We calculated density, band gap and volume per atom for 11 crystals of space group R-3 with PBE in VASP 6.6.1, and the results are collected in the table below. The mean atomic mass in the table is not a calculated result. It follows directly from the formula.

| crystal | mean atomic mass (u) | density (g/cm³) | band gap (eV) | volume per atom (Å³) |
|---|---|---|---|---|
| Y3Pd4 | 98.91 | 7.849 | 0.00 | 20.93 |
| CoCu5Sn6 | 90.74 | 7.977 | 0.00 | 18.89 |
| NiMo6Se8 | 84.41 | 6.980 | 0.00 | 20.08 |
| Na2Pb6BiSbO12 | 82.36 | 8.427 | 1.14 | 16.23 |
| Ba6Na2BiSbO12 | 63.30 | 5.963 | 1.89 | 17.63 |
| WTeS6 | 62.98 | 4.807 | 0.00 | 21.76 |
| TiSn3O8 | 44.33 | 6.635 | 1.75 | 11.10 |
| CdCoO3 | 43.87 | 6.449 | 0.00 | 11.30 |
| NbRu3O8 | 43.68 | 7.247 | 0.00 | 10.01 |
| Li8PbO6 | 23.91 | 4.167 | 2.34 | 9.53 |
| Li8TiO6 | 13.29 | 2.617 | 3.31 | 8.44 |

Sorting by density mostly sorts by mean atomic mass as well: crystals with a higher density generally show a higher mean atomic mass. NbRu3O8 and Ba6Na2BiSbO12 are a case where it does not hold. NbRu3O8 has 7.247 g/cm³ for density and Ba6Na2BiSbO12 has 5.963 g/cm³, yet the mean atomic mass of NbRu3O8 is lower, at 43.68 u against 63.30 u. Ba6Na2BiSbO12 has the heavier atoms, but NbRu3O8 is still denser. The atoms of Ba6Na2BiSbO12 each take up 17.63 Å³, while those of NbRu3O8 take up 10.01 Å³. A further case is Na2Pb6BiSbO12. With 8.427 g/cm³, it has the higher density compared with 7.849 g/cm³ for Y3Pd4, yet its mean atomic mass of 82.36 u is lower than the 98.91 u found for Y3Pd4. The lower density of Y3Pd4 comes entirely from the space its atoms take up. Its volume per atom is 20.93 Å³, against 16.23 Å³ for Na2Pb6BiSbO12, which more than cancels the heavier atoms. The highest density in the table belongs to Na2Pb6BiSbO12, at 8.427 g/cm³, and the lowest to Li8TiO6, at 2.617 g/cm³.